# Computed shear modulus, mean nearest-neighbour distance and transverse speed of sound for crystals of two elements

The table lists the shear modulus, mean nearest-neighbour distance and transverse speed of sound of 9 crystals of two elements, as calculated with PBE in the unnamed plane-wave code. Values of mean atomic mass are taken from the formula and were not calculated.

| crystal | shear modulus (GPa) | mean atomic mass (u) | mean nearest-neighbour distance (Å) | transverse speed of sound (km/s) |
|---|---|---|---|---|
| VSi2 (P6_222) | 148.4 | 35.7 | 2.49 | 5.7 |
| Si5Ge (C2/m) | 60.1 | 35.5 | 2.37 | 4.6 |
| ZnTe (P6_222) | 25.5 | 96.5 | 2.71 | 2.1 |
| CaAg (CsCl type) | 16.4 | 74.0 | 3.22 | 1.9 |
| TiNb (Cmmm) | 36.4 | 70.4 | 2.84 | 2.3 |
| ZrO2 (P2_1/c) | 86.1 | 41.1 | 2.09 | 3.9 |
| WO3 (ReO3 type) | 127.1 | 58.0 | 1.91 | 4.3 |
| LaZn (CsCl type) | 25.0 | 102.1 | 3.26 | 2.0 |
| NbSi2 (P6_222) | 141.3 | 49.7 | 2.59 | 5.0 |

At the top of the range in transverse speed of sound stands VSi2 with 5.7 km/s. At the bottom stands CaAg with 1.9 km/s. Where the transverse speed of sound is higher, the shear modulus is usually higher too. One exception is given by Si5Ge and ZrO2, with values of transverse speed of sound of 4.6 km/s and 3.9 km/s and values of shear modulus of 60.1 GPa and 86.1 GPa. Here the crystal with the higher transverse speed of sound, Si5Ge, has the lower shear modulus.